Calculated lattice parameter c, bulk modulus and lattice parameter b of crystals of space group F222

Listed below are the lattice parameter c, bulk modulus and lattice parameter b of 17 crystals of space group F222, as obtained from calculations at the PET-MAD-S 1.6 level with UPET.

| crystal | c (Å) | bulk modulus (GPa) | b (Å) |
|---|---|---|---|
| NbWSi4 | 8.77 | 188.23 | 8.163 |
| TiNbSi2Ge2 | 8.69 | 138.57 | 8.505 |
| ZrWSi4 | 8.82 | 158.08 | 8.325 |
| ZrTiSi2Ge2 | 8.84 | 112.33 | 8.701 |
| TiVSi2Ge2 | 8.55 | 137.88 | 8.270 |
| HfWSi4 | 8.79 | 156.92 | 8.270 |
| TiNbSi4 | 8.60 | 147.33 | 8.294 |
| ZrNbGe4 | 9.00 | 120.39 | 8.834 |
| TiNbGe4 | 8.81 | 121.69 | 8.643 |
| TaNbGe4 | 8.68 | 135.69 | 8.892 |
| TiWSi2Ge2 | 8.39 | 152.37 | 8.665 |
| HfNbGe4 | 8.99 | 123.70 | 8.752 |
| HfTiSi2Ge2 | 8.80 | 117.09 | 8.609 |
| TiMoSi2Ge2 | 8.66 | 157.50 | 8.345 |
| TiVSi4 | 8.43 | 152.55 | 8.045 |
| HfTiSi4 | 8.72 | 133.75 | 8.414 |
| Cd2CuAuPb2 | 10.06 | 61.08 | 9.885 |

- The data suggest an inverse tendency: where the lattice parameter b is larger, the bulk modulus is usually lower.
- An exception is TaNbGe4. Its lattice parameter b (8.892 Å) is larger than that of HfTiSi2Ge2 (8.609 Å), yet its bulk modulus, 135.69 GPa, is higher than the 117.09 GPa of HfTiSi2Ge2.
- TiWSi2Ge2 and HfTiSi4 likewise do not follow the tendency. TiWSi2Ge2 shows the larger lattice parameter b, 8.665 Å compared with 8.414 Å for HfTiSi4, but its bulk modulus, 152.37 GPa, is higher than the 133.75 GPa of HfTiSi4.
- Moving down the group for the element that varies gives TiNbGe4 121.69 GPa, ZrNbGe4 120.39 GPa, HfNbGe4 123.70 GPa, a sequence in which the bulk modulus follows no single direction.
- Crystals that contain tungsten, 4 in number, show a mean bulk modulus of 163.90 GPa, while the others show 127.66 GPa.
- NbWSi4 shows the highest bulk modulus in the set, 188.23 GPa, while the lowest bulk modulus, 61.08 GPa, is found for Cd2CuAuPb2.

Calculations of this type leave open whether all of these crystals can be made. Several of them exist only on paper.